### Films with (111) faces that contain fluorine: band gap and electron affinity

The band gap and electron affinity of 9 films with (111) faces that contain fluorine are given in the table. All of them were obtained from calculations with r2SCAN in the unnamed plane-wave code.

| crystal | crystal structure | film | band gap (eV) | electron affinity (eV) |
|---|---|---|---|---|
| Ge3F(111) | – | 10 Å, H-capped, F at the surface | 0.5 | 6.639 |
| Cd3Br2F4(111) | – | 10 Å, Br at the surface | 2.7 | 4.852 |
| Cd3H2F4(111) | – | 10 Å, H at the surface | 2.7 | 3.139 |
| Cd3Cl2F4(111) | – | 10 Å, Cl at the surface | 3.6 | 5.013 |
| CdF2(111) | fluorite | 15.8 Å | 3.9 | 4.685 |
| Ca3Br2F4(111) | – | 9 Å, Br at the surface | 4.8 | 3.010 |
| Ca3Cl2F4(111) | – | 9 Å, Cl at the surface | 6.2 | 2.780 |
| SrF2(111) | fluorite | 10.2 Å | 7.2 | 0.880 |
| CaF2(111) | fluorite | 15.7 Å | 7.6 | 0.871 |

Of the crystals in the table, CaF2(111) has the largest band gap (7.6 eV) and Ge3F(111) the smallest band gap (0.5 eV). There is a tendency for a larger band gap to go with a smaller electron affinity. It is a tendency, not a strict rule. Compare Cd3Cl2F4(111) with Cd3H2F4(111): the band gap is 3.6 eV for Cd3Cl2F4(111) and 2.7 eV for Cd3H2F4(111), so Cd3Cl2F4(111) has the larger band gap. Even so, its electron affinity of 5.013 eV is larger than the 3.139 eV of Cd3H2F4(111). The 3 crystals that contain calcium have a mean band gap of 6.2 eV, the others one of 3.4 eV.